**Calculated minimum direct gap and effective hole mass, crystals that contain gallium**

16 crystals that contain gallium, each with its minimum direct gap and effective hole mass. The numbers come from my PBEsol calculations in VASP 6.6.1.

| crystal | minimum direct gap (eV) | hole mass (mₑ) |
|---|---|---|
| SrCaGa2H2F8 (I4/mmm) | 4.5 | 7.369 |
| Li4AlGa3O8 (P1) | 3.6 | 1.227 |
| Al4GaN5 (R3m) | 3.1 | 0.683 |
| LiGaS2 (I-42d) | 3.0 | 0.583 |
| ScV2GaO8 (P-1) | 2.1 | 2.473 |
| Sc2GaN3 (Cm) | 1.8 | 0.457 |
| Sc2AlGaN4 (Cm) | 1.4 | 0.426 |
| AlGa3In2N6 (P31m) | 1.2 | 0.380 |
| AlGa6As3P4 (R3m) | 1.0 | 0.182 |
| AlGa7As5P3 (Pm) | 1.0 | 0.143 |
| Y6AlGaN8 (C2/m) | 0.7 | 0.454 |
| Ga2PbTe4 (Cccm) | 0.7 | 0.401 |
| GaIn2BN4 (Pm) | 0.7 | 0.261 |
| Ga5As4P (I-4m2) | 0.7 | 0.098 |
| Al3GaSbAs3 (Ima2) | 0.5 | 0.182 |
| AlGaSbP (R3m) | 0.4 | 0.148 |

- The effective hole mass ranges from 0.098 mₑ for Ga5As4P to 7.369 mₑ for SrCaGa2H2F8.
- The minimum direct gap and the effective hole mass tend to rise together in this table.
- Compare AlGa3In2N6 and Y6AlGaN8. The minimum direct gap of AlGa3In2N6 is larger (1.2 eV against 0.7 eV), but its effective hole mass, 0.380 mₑ, is smaller than that of Y6AlGaN8, 0.454 mₑ.